## Results for sheets that contain bromine: maximum atomic spin moment and energy above the bulk

The table below lists the maximum atomic spin moment and energy above the bulk I have calculated so far for 12 sheets that contain bromine, using PBE+D3(BJ) in GPAW.

```
crystal            form  max. spin moment of an atom (μB)  energy above the bulk (J/m²)
VBrClO     single layer                              1.03                          0.27
TiBr3      single layer                              0.75                          0.25
NiBr2          4 layers                              1.41                          0.26
VPBr           4 layers                              0.37                          0.71
TiIrBr6    single layer                              0.75                          0.25
VBrO           2 layers                              1.83                          0.30
VAsBr          2 layers                              0.64                          0.70
NbVAs2Br2  single layer                              0.75                          0.57
V2BrClO2       2 layers                              1.86                          0.29
Ti2Br3Cl3      2 layers                              0.75                          0.24
Fe2PBr         2 layers                              2.26                          0.56
NiBrCl         2 layers                              1.44                          0.27
```

Among these results, VPBr has the smallest maximum atomic spin moment (0.37 μB) and Fe2PBr the largest maximum atomic spin moment (2.26 μB). In this table, the maximum atomic spin moment and the energy above the bulk show no clear connection. Among the crystals that contain oxygen, 3 in all, the maximum atomic spin moment averages 1.57 μB, against 1.01 μB for the others.